Each row of the table is one of 6 films that contain indium, and the columns give the surface energy and minimum direct gap. All values come from calculations with PBEsol+D3(BJ), run in SIESTA 5.4.2.

| crystal | crystal structure | film | surface energy (J/m²) | minimum direct gap (eV) |
|---|---|---|---|---|
| In2O3(0001) | R-3c | 9.6 Å | 1.59 | 1.474 |
| In2PBr(100) | Pmn2_1 | 6.2 Å | 0.64 | 0.585 |
| AlIn2Sb3(100) | I-4m2 | 9.2 Å | 0.74 | 0.860 |
| In3SbP2(010) | Imm2 | 12.9 Å | 0.95 | 0.590 |
| AlInP2(11-20) | R3m | 8.1 Å | 1.05 | 1.712 |
| In2S3(11-20) | R-3c | 9.9 Å | 0.87 | 0.542 |

There is a tendency, with some exceptions, for the surface energy to be higher in crystals where the minimum direct gap is larger. Compare In2PBr(100) with In2S3(11-20). Although In2PBr(100) has the larger minimum direct gap (0.585 eV, against 0.542 eV for In2S3(11-20)), its surface energy of 0.64 J/m² is lower than the 0.87 J/m² of In2S3(11-20). The surface energy ranges from 0.64 J/m² for In2PBr(100) to 1.59 J/m² for In2O3(0001).